Listed below are 6 crystals of four elements with their transverse speed of sound, Young's modulus and longitudinal speed of sound, as obtained from r2SCAN calculations in GPAW 26.7.0. The column for the mean atomic mass is derived from the chemical formula of each crystal.

```
crystal,structure,transverse speed of sound (km/s),mean atomic mass (u),Young's modulus (GPa),longitudinal speed of sound (km/s)
Zn3HgSeS3,P3m1,2.221,71,71.15,4.370
Mg4AsBr3Cl2,P-62m,2.008,48,32.89,4.112
AlGa3SbAs3,R3m,2.928,73,106.23,5.035
BeCdGe2As4,I-4,2.828,71,104.33,4.880
Zn2Hg2SeS3,Pmm2,1.866,88,58.88,3.870
Cd4TeSeS2,Pm,1.744,90,43.76,3.748
```

Crystals with a higher transverse speed of sound tend to have a higher Young's modulus as well. Against this tendency, the Young's modulus of Mg4AsBr3Cl2 (32.89 GPa) is lower than that of Zn2Hg2SeS3 (58.88 GPa), even though the transverse speed of sound of Mg4AsBr3Cl2 (2.008 km/s) is higher than that of Zn2Hg2SeS3 (1.866 km/s). The Young's modulus ranges from 32.89 GPa for Mg4AsBr3Cl2 to 106.23 GPa for AlGa3SbAs3.